**Calculated maximum zone-centre phonon frequency without LO shift and mean nearest-neighbour distance of crystals that contain lead**

This table gives maximum zone-centre phonon frequency without LO shift and mean nearest-neighbour distance for 15 crystals that contain lead. None of these values are measured. They come from PET-OMat-S calculations carried out in UPET. Keep in mind that the mean atomic mass is taken from the formula and is not an outcome of the calculations.

| crystal | structure | mean atomic mass (u) | max. phonon at Γ, no LO shift (cm⁻¹) | mean nearest-neighbour distance (Å) |
|---|---|---|---|---|
| HgPb2Te3 | P-3m1 | 166 | 104.64 | 3.1924 |
| HfPb | CsCl type | 193 | 104.59 | 3.1460 |
| Mg10ZnPb | P-62m | 43 | 248.61 | 3.1112 |
| Sn2Pb2TeSe3 | Pmmm | 127 | 139.25 | 3.0814 |
| PbSnS2 | R-3m | 98 | 220.00 | 2.9465 |
| HgPb3S4 | P3m1 | 119 | 249.73 | 2.7354 |
| Mn6GePb | P4/mmm | 76 | 279.33 | 2.5746 |
| NbGe2Pb2C | P3m1 | 111 | 725.70 | 2.4996 |
| ZnPbS2 | P6_3mc | 84 | 303.83 | 2.4889 |
| Si5Sn2Pb | Pm | 73 | 456.00 | 2.4637 |
| ZrPbSeO2 | P4/mmm | 82 | 379.80 | 2.3986 |
| VPbSbN | P3m1 | 98 | 523.04 | 2.3225 |
| GePbAsN | P3m1 | 92 | 494.04 | 2.2952 |
| Si5Ge4Pb3C4 | Pm | 69 | 906.80 | 2.1521 |
| Si3Pb3N8 | R3 | 58 | 901.71 | 1.8461 |

Crystals with a larger mean nearest-neighbour distance mostly have a lower maximum zone-centre phonon frequency without LO shift, though this is a tendency and not a strict rule. Compare NbGe2Pb2C with ZrPbSeO2. Although NbGe2Pb2C has the larger mean nearest-neighbour distance (2.4996 Å versus 2.3986 Å), its maximum zone-centre phonon frequency without LO shift of 725.70 cm⁻¹ is higher than the 379.80 cm⁻¹ of ZrPbSeO2. With mean nearest-neighbour distances of 2.4996 Å and 2.4889 Å, NbGe2Pb2C and ZnPbS2 are hardly different in this respect. Their maximum zone-centre phonon frequencies without LO shift, 725.70 cm⁻¹ and 303.83 cm⁻¹, are clearly apart.